For each of 7 lead vacancies, the file records the density of states near the Fermi level and defect formation energy as calculated with PBEsol using GPAW.

```
crystal     crystal structure                                                 defect  DOS within 0.4 eV of the Fermi level (states/eV per atom)  defect formation energy (eV)
SiGe2Pb                   R3m                           Pb vacancy, cell of 27 atoms                                                      0.271                          0.41
CaNi4Si2Pb              P-6m2                           Pb vacancy, cell of 31 atoms                                                      0.602                          1.94
SrCa6Pb                P4/mmm                           Pb vacancy, cell of 31 atoms                                                      0.978                          2.62
Na2CdPb                 F-43m                           Pb vacancy, cell of 31 atoms                                                      0.258                          1.12
Ge7Pb                    P3m1                           Pb vacancy, cell of 31 atoms                                                      0.263                          0.46
Li3Pb                   Fm-3m                           Pb vacancy, cell of 31 atoms                                                      0.326                          1.49
Pb5Sb                     R32  Pb vacancy (next to 10 Pb and 2 Sb), cell of 23 atoms                                                      0.554                          0.47
```

In most cases, the entries with a higher density of states near the Fermi level are also those with a higher defect formation energy. One counter-example is the Pb vacancy in SiGe2Pb, whose density of states near the Fermi level of 0.271 states/eV per atom is higher than the 0.258 states/eV per atom of the Pb vacancy in Na2CdPb. Even so, its defect formation energy is lower, at 0.41 eV compared with 1.12 eV. The values of density of states near the Fermi level span from 0.258 states/eV per atom (the Pb vacancy in Na2CdPb) up to 0.978 states/eV per atom (the Pb vacancy in SrCa6Pb). Every defect in this data set is neutral, and the energies assume that atoms are exchanged with the pure elements.